### Longitudinal speed of sound and elastic constant C13 for a set of crystals that contain oxygen

Below are 20 crystals that contain oxygen with their longitudinal speed of sound and elastic constant C13, all computed with MACE-MPA-0 using MACE.

```
crystal             longitudinal speed of sound (km/s)  C13 (GPa)
KBiO2 (R-3m)                                      4.20         38
TiO2 (P3_221)                                     4.98         23
EuSnSO2 (P4/mmm)                                  4.99         39
Ba2NbSbO6 (P4/mmm)                                5.35         57
LuGaO3 (R3c)                                      5.35         89
Zn5CuO6 (P31m)                                    5.57         95
CaZnO2 (P3m1)                                     5.67         75
CuSnO3 (R3c)                                      5.72        123
ScIn3O6 (P-3m1)                                   6.02         92
LiYHf2O6 (P4/mmm)                                 6.16        100
AlInO3 (R-3c)                                     6.28         80
Zr2Hf2SnO10 (R-3m)                                6.73        210
Zr2CO (R-3m)                                      7.23        147
Sr2NbAlO6 (P4/mmm)                                7.45         95
Zr2NbO6 (P-3m1)                                   7.69        220
YMgNO (P4/mmm)                                    8.12         92
Al2TeO6 (P4_2/mnm)                                8.37        148
TiAlO3 (R3c)                                      8.49        119
ScBO3 (R-3c)                                      8.67         88
VAl3O6 (R3)                                       9.44        125
```

In this table, a higher longitudinal speed of sound usually comes with a higher elastic constant C13. Not every pair fits. Although the longitudinal speed of sound of ScBO3 is higher than that of CuSnO3 (8.67 km/s, 5.72 km/s), its elastic constant C13, 88 GPa, is lower than the 123 GPa of CuSnO3. The same deviation occurs for AlInO3 and Zn5CuO6. With 6.28 km/s against 5.57 km/s, AlInO3 has the higher longitudinal speed of sound, yet its elastic constant C13 of 80 GPa is lower than the 95 GPa of Zn5CuO6. The longitudinal speed of sound is highest for VAl3O6 (9.44 km/s) and lowest for KBiO2 (4.20 km/s). The 5 crystals that contain aluminium have a mean longitudinal speed of sound of 8.01 km/s, the others one of 6.16 km/s.

Whether each of these crystals can actually be made is not settled by such calculations, and some are purely hypothetical.